**Computed band gap and volume per atom across crystals of space group P-3m1 that contain oxygen**

Below are 10 crystals of space group P-3m1 that contain oxygen with their band gap and volume per atom. All values were calculated in the unnamed plane-wave code at the PBEsol level.

```
crystal     band gap (eV)  volume per atom (Å³)
K2HfPbO4              0.0                  18.4
Pr2SeO2               0.0                  18.4
Lu2Ge2O5              0.5                  14.7
Ba2CaZr3O9            3.2                  14.3
BaSr2Hf3O9            3.7                  14.0
W2MoO9                0.3                  13.7
Sr2TiGeO6             2.4                  12.9
BaSr2Fe3O9            0.0                  11.1
ZrHf2O6               3.5                  10.7
Zr2NbO6               0.0                  10.6
```

Sorting by band gap does not put the volume per atom in any recognisable order.